# Calculated density of states near the Fermi level and lattice parameter a of crystals of the Cu3Au type

Take 11 crystals of the Cu3Au type. Their density of states near the Fermi level and lattice parameter a, as listed below, were obtained from WC calculations in Quantum ESPRESSO.

```
crystal,DOS within 0.2 eV of the Fermi level (states/eV per atom),a (Å)
MnNi3,1.045,3.5103
Cu3Au,0.255,3.7137
Al3Rh,0.318,3.8458
FePt3,1.084,3.8678
Al3Cu,0.349,3.8895
AuPd3,1.307,3.9401
ScPt3,0.667,3.9593
TaPt3,1.274,3.9601
ZrAl3,0.441,4.0734
Nb3Sn,1.006,4.1861
LaIn3,0.524,4.7136
```

AuPd3 has the highest density of states near the Fermi level here, 1.307 states/eV per atom. Cu3Au has the lowest, 0.255 states/eV per atom. Now compare the density of states near the Fermi level with the lattice parameter a. In this table there is no clear relation between them. Take the 3 crystals that contain aluminium as one group. Their density of states near the Fermi level averages 0.369 states/eV per atom. Everything else averages 0.895 states/eV per atom.